**Point defects in crystals that contain tungsten: maximum shift of a host atom, maximum gap near the Fermi level and defect formation energy**

This entry collects maximum shift of a host atom, maximum gap near the Fermi level and defect formation energy of 6 point defects in crystals that contain tungsten. We calculated everything with PBEsol, using VASP.

```
crystal	crystal structure	defect	max. shift of a host atom (Å)	max. gap near the Fermi level (eV)	defect formation energy (eV)
WTeSe	–	Se-on-Te antisite, sheet, cell of 36 atoms	0.1	1.32	-0.803
WMoO6	P4cc	Mo-on-W antisite, cell of 32 atoms	0.0	0.61	0.806
WO3	ReO3 type	Ar interstitial, cell of 33 atoms	0.0	0.54	1.767
W2MoSe2S4	–	S vacancy (site 2 of 4), sheet, cell of 26 atoms	0.1	1.23	3.096
Ba2ZnWO6	Fm-3m	Zn-on-Ba antisite, cell of 30 atoms	0.7	2.56	5.595
Ba2CaWO6	I4/m	O vacancy (6-fold site), cell of 29 atoms	0.1	2.26	6.104
```

The Zn-on-Ba antisite in Ba2ZnWO6 comes out with the largest maximum gap near the Fermi level, 2.56 eV. The smallest maximum gap near the Fermi level belongs to the Ar interstitial in WO3, at 0.54 eV. Maximum gap near the Fermi level and maximum shift of a host atom tend to go up together here: where the maximum gap near the Fermi level is larger, the maximum shift of a host atom is mostly larger as well.

The defects are neutral, and their energies are for atoms exchanged with the pure elements.